# Table of band gap and volume per atom for crystals that contain calcium

For 9 crystals that contain calcium, the band gap and volume per atom were calculated with rVV10, using Quantum ESPRESSO 7.5, and are collected in the following table.

| crystal | structure | band gap (eV) | volume per atom (Å³) |
|---|---|---|---|
| BaCaTi2O6 | P4/mmm | 1.796 | 12.431 |
| CaPd2P2 | I4/mmm | 0.000 | 17.387 |
| Rb2CaH4 | I4/mmm | 3.219 | 20.631 |
| CaSi2 | R-3m | 0.000 | 22.171 |
| CaSi2 | fluorite | 0.000 | 24.823 |
| SrCaS2 | P4/mmm | 2.361 | 25.560 |
| CaSn3 | Cu3Au type | 0.000 | 27.368 |
| SrCaTe2 | P4/mmm | 1.544 | 35.422 |
| Ca3H2I4 | I4/mmm | 2.020 | 37.942 |

In this table, the volume per atom does not follow the band gap in any clear way.